For 13 films that contain scandium, unnamed-code calculations at the r2SCAN level give the surface energy and electron affinity shown below.

| crystal | crystal structure | film | surface energy (J/m²) | electron affinity (eV) |
|---|---|---|---|---|
| NaLi2Sc3N3Cl3(010) | Cm | 10.0 Å | 1.158 | 1.94 |
| Sc2TiSiO7(010) | Cm | 13.0 Å | 1.389 | 2.22 |
| Li2ScInO4(100) | I-4m2 | 6.4 Å | 0.964 | 2.32 |
| YSc2InN4(100) | I-4m2 | 9.3 Å | 1.075 | 2.47 |
| ScZnAlO4(11-20) | R3m | 6.4 Å | 1.302 | 2.57 |
| YSc2In2N5(010) | Imm2 | 6.9 Å | 1.075 | 2.79 |
| Sc2SeC(11-20) | R3m | 9.5 Å | 0.719 | 2.81 |
| Sc3AlN4(11-20) | R-3m | 7.7 Å | 2.933 | 2.87 |
| ScInS2(11-20) | P6_3/mmc | 7.3 Å | 0.597 | 2.99 |
| ScGa3C3(11-20) | P-6m2 | 8.6 Å | -0.172 | 3.45 |
| ScAlIn2N4(010) | Cm | 8.5 Å | 1.601 | 3.48 |
| ScInCdO4(11-20) | R3m | 7.0 Å | 1.111 | 3.77 |
| ScVO4(101) | I4_1/a | 13.2 Å | 0.931 | 3.88 |

Sorting by surface energy leaves the electron affinity without a clear pattern.